### Results for crystals that contain indium: formation energy, bulk modulus and shear modulus

For 9 crystals that contain indium, the table gives the formation energy, bulk modulus and shear modulus as calculated with PET-OMAD-S in UPET 0.3.1.

\begin{tabular}{lrrr}
\hline
crystal & formation energy (eV/atom) & bulk modulus (GPa) & shear modulus (GPa) \\
\hline
Li3GaIn (R3m) & -0.3245 & 35.42 & 25 \\
GaIn3Sb4 (P3m1) & -0.0692 & 42.34 & 20 \\
Al2Ga2In4Sb5As3 (Pm) & -0.1260 & 49.20 & 23 \\
ZnInAsTe (R3m) & -0.2925 & 49.87 & 23 \\
Al2InP3 (I-4m2) & -0.4354 & 76.57 & 36 \\
ZrHfIn2 (P2\_1/m) & -0.1610 & 100.81 & 46 \\
In3Pd2 (P-3m1) & -0.4980 & 101.28 & 37 \\
Y3Ga2InN6 (P3m1) & -0.8940 & 126.74 & 38 \\
AlGaIn2N4 (P3m1) & -0.4417 & 153.06 & 68 \\
\hline
\end{tabular}

With 68 GPa, AlGaIn2N4 has the highest shear modulus of all, while the shear modulus of GaIn3Sb4, 20 GPa, is the lowest in the table. In most cases, where the bulk modulus is higher, the shear modulus is higher too. Al2Ga2In4Sb5As3 and Li3GaIn go against this tendency: Al2Ga2In4Sb5As3 has the higher bulk modulus of the two (49.20 GPa against 35.42 GPa), yet its shear modulus, 23 GPa, is lower than that of Li3GaIn, 25 GPa.

Not all of the crystals considered here are known to be obtainable, since calculations of this kind cannot decide the question, and some exist only on paper.